Table of effective electron mass and formation energy for crystals that contain gallium

Calculations with PBEsol+D3(BJ), run in GPAW, provide the effective electron mass and formation energy of the 15 crystals that contain gallium below.

| crystal | structure | electron mass (mₑ) | formation energy (eV/atom) |
|---|---|---|---|
| Li2Ga2TeS3 | C2 | 0.34 | -0.961 |
| LiGaC | half-Heusler | 0.29 | 0.087 |
| Al2GaB3As3N3 | P-62m | 0.26 | -0.026 |
| AlGaIn2O6 | R3 | 0.23 | -2.069 |
| Al5GaAs3P3 | P3m1 | 0.33 | -0.407 |
| Al2GaIn3As3P3 | Cm | 0.09 | -0.226 |
| GaInS2 | P-6m2 | 0.15 | -0.651 |
| Ga3SbAsP | Pm | 0.05 | -0.193 |
| AlGa2B3As3N3 | P-62m | 0.28 | 0.096 |
| Ga2Cu2TeS3 | C2 | 0.11 | -0.515 |
| Ga2InP3 | P3m1 | 0.10 | -0.260 |
| Al2GaN3 | Cmc2_1 | 0.28 | -1.202 |
| Li2Ga2TeSe3 | C2 | 0.23 | -0.771 |
| AlGa2N3 | Cmc2_1 | 0.23 | -0.898 |
| Ga3SbAsP | Pmm2 | 0.04 | -0.186 |

The table places Li2Ga2TeS3 at the top in effective electron mass with 0.34 mₑ and Ga3SbAsP (Pmm2) at the bottom with 0.04 mₑ. Knowing the formation energy of a crystal here says little about its effective electron mass. Averaged over the 5 crystals that contain phosphorus, the effective electron mass is 0.12 mₑ. The remaining crystals average 0.24 mₑ.